For 10 crystals of three elements we calculated the band gap and density with r2SCAN+D3(BJ), using VASP 6.6.1, and collected the results in the table below. The column with the mean atomic mass was not calculated. It is simply worked out from the chemical formula.

| crystal | band gap (eV) | mean atomic mass (u) | density (g/cm³) |
|---|---|---|---|
| Sn2Se3S (Cm) | 1.079 | 84.4 | 5.496 |
| ZrIN (Pmmn) | 1.674 | 77.4 | 5.291 |
| Hg2SeS (P-4m2) | 0.000 | 128.1 | 7.752 |
| AlClO (Pmmn) | 6.803 | 26.1 | 2.968 |
| TaPt2Se6 (C2/m) | 0.000 | 116.1 | 8.706 |
| ReW3S8 (P-6m2) | 0.000 | 82.9 | 7.671 |
| Ga3SbP2 (P3m1) | 0.167 | 65.5 | 4.809 |
| Sb2Te2Se (P-1) | 0.266 | 115.5 | 6.215 |
| AlB2N3 (R32) | 1.789 | 15.1 | 2.384 |
| MgCu2F12 (P-4m2) | 0.475 | 25.3 | 3.317 |

The band gap and the density mostly move in opposite directions: a larger band gap usually comes with a lower density. Sn2Se3S and Ga3SbP2 are an example where the tendency fails: the band gap of Sn2Se3S is larger (1.079 eV against 0.167 eV), and still its density, 5.496 g/cm³, is higher than the 4.809 g/cm³ found for Ga3SbP2.